**Minimum direct gap and electron affinity of films that contain copper**

We calculated the minimum direct gap and electron affinity of 18 films that contain copper. The method was PBE. The program was VASP 6.6.1. The results are collected in the table below. Before these calculations, the structures were relaxed. The method used for that step was PBEsol.

```json
[
  {"crystal": "InCuTe2(110)", "crystal structure": "I-42d", "film": "8.7 Å", "minimum direct gap (eV)": 0.827, "electron affinity (eV)": 3.86},
  {"crystal": "CuCl(110)", "crystal structure": "zinc blende", "film": "5.6 Å", "minimum direct gap (eV)": 1.742, "electron affinity (eV)": 3.80},
  {"crystal": "BaCu2S2(100)", "crystal structure": "I4/mmm", "film": "3.9 Å", "minimum direct gap (eV)": 0.329, "electron affinity (eV)": 1.89},
  {"crystal": "InCuSeS(11-20)", "crystal structure": "P3m1", "film": "6.0 Å", "minimum direct gap (eV)": 0.767, "electron affinity (eV)": 4.47},
  {"crystal": "GaCuSe2(110)", "crystal structure": "I-42d", "film": "5.9 Å", "minimum direct gap (eV)": 0.918, "electron affinity (eV)": 4.67},
  {"crystal": "CuAgSnSe3(010)", "crystal structure": "Cm", "film": "4.1 Å", "minimum direct gap (eV)": 0.613, "electron affinity (eV)": 4.47},
  {"crystal": "ScCuSe2(110)", "crystal structure": "I-42d", "film": "8.0 Å", "minimum direct gap (eV)": 0.985, "electron affinity (eV)": 4.92},
  {"crystal": "InCu3O2(0001)", "crystal structure": "R-3m", "film": "13.0 Å", "minimum direct gap (eV)": 0.319, "electron affinity (eV)": 3.93},
  {"crystal": "InCuSe2(11-20)", "crystal structure": "P3m1", "film": "6.1 Å", "minimum direct gap (eV)": 0.879, "electron affinity (eV)": 4.37},
  {"crystal": "CuBS2(110)", "crystal structure": "I-42d", "film": "5.3 Å", "minimum direct gap (eV)": 1.140, "electron affinity (eV)": 4.48},
  {"crystal": "AlInCu2O4(010)", "crystal structure": "C2/m", "film": "7.6 Å", "minimum direct gap (eV)": 0.307, "electron affinity (eV)": 4.24},
  {"crystal": "GaCuSeS(11-20)", "crystal structure": "P3m1", "film": "7.7 Å", "minimum direct gap (eV)": 0.730, "electron affinity (eV)": 4.38},
  {"crystal": "LiCuBrCl(11-20)", "crystal structure": "P3m1", "film": "3.9 Å", "minimum direct gap (eV)": 2.513, "electron affinity (eV)": 2.57},
  {"crystal": "Cu2O(111)", "crystal structure": "Pn-3m", "film": "4.9 Å", "minimum direct gap (eV)": 0.812, "electron affinity (eV)": 4.41},
  {"crystal": "CuAsS(100)", "crystal structure": "Pnma", "film": "11.3 Å", "minimum direct gap (eV)": 0.269, "electron affinity (eV)": 4.14},
  {"crystal": "Cu4SeO(110)", "crystal structure": "P-43m", "film": "6.6 Å", "minimum direct gap (eV)": 0.945, "electron affinity (eV)": 4.52},
  {"crystal": "LaCuO2(11-20)", "crystal structure": "R-3m", "film": "9.5 Å", "minimum direct gap (eV)": 1.929, "electron affinity (eV)": 1.51},
  {"crystal": "CuAgS(100)", "crystal structure": "Cmcm", "film": "7.8 Å", "minimum direct gap (eV)": 1.636, "electron affinity (eV)": 3.98}
]
```

Next, compare the minimum direct gap with the electron affinity. In this table, the two show no clear relation. The minimum direct gap is largest for LiCuBrCl(11-20). Its value is 2.513 eV. The minimum direct gap is smallest for CuAsS(100). Its value is 0.269 eV.